This table covers 9 films that contain silver. Listed are ionisation energy, surface energy and minimum direct gap, calculated at the r2SCAN level with VASP 6.6.1.

```
crystal         crystal structure    film  ionisation energy (eV)  surface energy (J/m²)  minimum direct gap (eV)
KAg2AsO4(100)               I-42m   8.8 Å                   5.510                    0.4                    1.084
CaAgAs(11-20)            P6_3/mmc   6.6 Å                   4.519                    1.0                    0.347
Ag2SO4(010)                  Fddd  11.3 Å                   6.388                    0.4                    1.889
BaTiAg2S4(010)               I222   3.5 Å                   5.940                    0.3                    2.135
Ag2CO3(001)                P2_1/m  14.8 Å                   6.478                    0.5                    1.161
Ag2O(111)                   Pn-3m   5.6 Å                   5.402                    0.7                    0.836
AgCl(001)               rock salt  13.6 Å                   5.631                    0.2                    2.792
CuAgS(010)                   Pnma   7.9 Å                   5.579                    0.3                    1.892
TlAgTe(010)                  Pnma   7.3 Å                   4.677                    0.3                    0.959
```

Surface energy generally runs against minimum direct gap: crystals whose minimum direct gap is larger mostly have a lower surface energy. The tendency does not hold for Ag2SO4(010) and TlAgTe(010). With minimum direct gap values of 1.889 eV and 0.959 eV, the surface energy of Ag2SO4(010) is higher: 0.4 J/m² against 0.3 J/m².